## Calculated Poisson's ratio and mean nearest-neighbour distance of crystals that contain tellurium

The Poisson's ratio and mean nearest-neighbour distance of 11 crystals that contain tellurium have been calculated with PBEsol, using the unnamed plane-wave code. The results are collected in the following table.

```
crystal      structure  Poisson's ratio  mean nearest-neighbour distance (Å)
Sr3TeO6            R-3           0.3190                               2.0994
Zn4TeSe2S        I-42m           0.3037                               2.3957
AlInTe2         I4/mcm           0.2344                               2.8185
AlCdBiTe           R3m           0.3095                               2.7228
ZnCd3Te2Se2       Cmm2           0.3459                               2.5844
MgCdHg3Te5        Imm2           0.3520                               2.8061
TaCu3Te4         P-43m           0.2314                               2.5847
MgTe               R3m           0.3584                               2.7874
MgCdTe2          P-3m1           0.3773                               2.9803
Hg4TeS3          P-43m           0.3832                               2.5935
ZnHg3Te2SeS         Cm           0.3535                               2.5650
```

The largest mean nearest-neighbour distance in the table is found for MgCdTe2 (2.9803 Å), the smallest for Sr3TeO6 (2.0994 Å). No clear relation between the mean nearest-neighbour distance and the Poisson's ratio is seen in this table. Although ZnCd3Te2Se2 and TaCu3Te4 have almost equal mean nearest-neighbour distances (2.5844 Å and 2.5847 Å), their Poisson's ratios are clearly different, at 0.3459 and 0.2314.